# On the Debye temperature and volume per atom of crystals that contain silver

For 14 crystals that contain silver, the Debye temperature and volume per atom were calculated in UPET with PET-OMAD-S, and the table collects the results. The mean atomic mass was not a calculated result but followed from the formula.

| crystal | structure | mean atomic mass (u) | elastic Debye temperature (K) | volume per atom (Å³) |
|---|---|---|---|---|
| Ag2W3O9 | P-3m1 | 65 | 475 | 12.4 |
| In2CoAg3O6 | C2/m | 59 | 316 | 13.2 |
| Nb2Ag | Fmmm | 98 | 269 | 17.2 |
| InAg9AuSn | P4mm | 117 | 208 | 17.5 |
| Ag5PdSn2 | Pmm2 | 110 | 228 | 17.6 |
| La2Al4Cu3Ag3 | Amm2 | 75 | 308 | 18.0 |
| YAlAg2 | Heusler | 83 | 192 | 19.1 |
| ScAg | CsCl type | 76 | 275 | 19.3 |
| CuAgAu4Sn6 | R3 | 139 | 177 | 21.8 |
| Mg4Ag4Sb3As | P-43m | 81 | 165 | 21.9 |
| LaAg2 | cubic Laves | 118 | 153 | 22.2 |
| InAgTeSe | P1 | 107 | 208 | 23.9 |
| AlCd2AgSe4 | I-42m | 84 | 200 | 26.1 |
| Cs2AgBiBr6 | Fm-3m | 106 | 139 | 35.0 |

On the whole, the volume per atom fell as the Debye temperature rose, though not in every case. A counterexample was ScAg compared with InAg9AuSn. Its Debye temperature of 275 K exceeded the 208 K of InAg9AuSn, but its volume per atom of 19.3 Å³ was larger than the 17.5 Å³ of InAg9AuSn. A further exception appeared when InAgTeSe was compared with CuAgAu4Sn6. Despite the higher Debye temperature of InAgTeSe (208 K, against 177 K for CuAgAu4Sn6), the volume per atom of InAgTeSe came out larger: 23.9 Å³ for InAgTeSe and 21.8 Å³ for CuAgAu4Sn6. At the top of the range in Debye temperature stood Ag2W3O9 with 475 K, and at the bottom Cs2AgBiBr6 with 139 K.